## Crystals of space group P6_3mc: elastic constant C33, elastic constant C13 and elastic constant C11

Table of elastic constant C33, elastic constant C13 and elastic constant C11 for 12 crystals of space group P6_3mc. The calculations were done in UPET 0.3.1 with PET-MAD-S 1.6.

| crystal | C33 (GPa) | C13 (GPa) | C11 (GPa) |
|---|---|---|---|
| WSiC2 | 513.77 | 142.39 | 394 |
| Ti2MoSiC2 | 290.31 | 140.75 | 307 |
| TaSnC2 | 249.63 | 117.83 | 297 |
| ScAuC | 155.76 | 86.39 | 146 |
| ZrSi2C3 | 408.40 | 77.35 | 331 |
| SiSnC2 | 422.37 | 64.11 | 341 |
| MgBeSe2 | 128.94 | 29.79 | 89 |
| H4NF | 38.82 | 26.81 | 41 |
| LaTeF | 100.97 | 23.20 | 94 |
| NaSnN | 57.20 | 18.29 | 161 |
| LiCSN | 72.60 | 12.31 | 18 |
| LiAlPI | 43.84 | 6.22 | 26 |

Elastic constant C11 and elastic constant C33 tend to go up together here: where the elastic constant C11 is higher, the elastic constant C33 is mostly higher as well. Compare NaSnN with MgBeSe2: elastic constant C11 is 161 GPa and 89 GPa, elastic constant C33 is 57.20 GPa and 128.94 GPa. So NaSnN has the higher elastic constant C11 but the lower elastic constant C33. H4NF and LiCSN are another exception: H4NF has the higher elastic constant C11 (41 GPa against 18 GPa), yet its elastic constant C33 is lower than that of LiCSN (38.82 GPa against 72.60 GPa). Mean elastic constant C11: 343 GPa for the 4 crystals that contain silicon, 109 GPa for all others.

Calculations of this kind don't show whether all of these crystals can be made, and some exist only on paper.